Calculated work function and mean nearest-neighbour distance of films with (111) faces

For each of 11 films with (111) faces, the work function and mean nearest-neighbour distance were calculated using PBEsol as implemented in VASP, and the results are collected in the following table.

\begin{tabular}{lrrrr}
\hline
crystal & crystal structure & film & work function (eV) & mean nearest-neighbour distance (Å) \\
\hline
YSn3(111) & Cu3Au type & 10.7 Å & 3.9 & 3.1426 \\
LuIn3(111) & Cu3Au type & 10.4 Å & 4.1 & 3.1405 \\
In(111) & bcc & 10.7 Å & 3.8 & 3.0815 \\
Zr(111) & fcc & 10.3 Å & 4.4 & 3.0472 \\
MgAg3(111) & – & 9 Å, Ag at the surface & 4.4 & 2.8503 \\
Ag(111) & – & 9 Å, Ag at the surface & 4.6 & 2.8456 \\
AgPd(111) & – & 9 Å, Pd at the surface & 5.3 & 2.7583 \\
Au(111) & bcc & 13.1 Å & 5.1 & 2.7358 \\
PdSb2(111) & Pa-3 & 11.2 Å & 4.4 & 2.6647 \\
CoCu3(111) & Cu3Au type & 6.1 Å & 4.9 & 2.4799 \\
Co3Pd2(111) & – & 10 Å, Pd at the surface & 5.1 & 2.4367 \\
\hline
\end{tabular}

In most cases, a crystal whose work function is larger has a mean nearest-neighbour distance that is smaller. AgPd(111) and CoCu3(111) provide a counterexample. The work function of AgPd(111) is larger (5.3 eV against 4.9 eV), but the mean nearest-neighbour distance of AgPd(111) is larger (2.7583 Å against 2.4799 Å). Taking the 3 entries that contain palladium separately, we obtain a mean work function of 4.9 eV, against 4.4 eV for the rest of the table.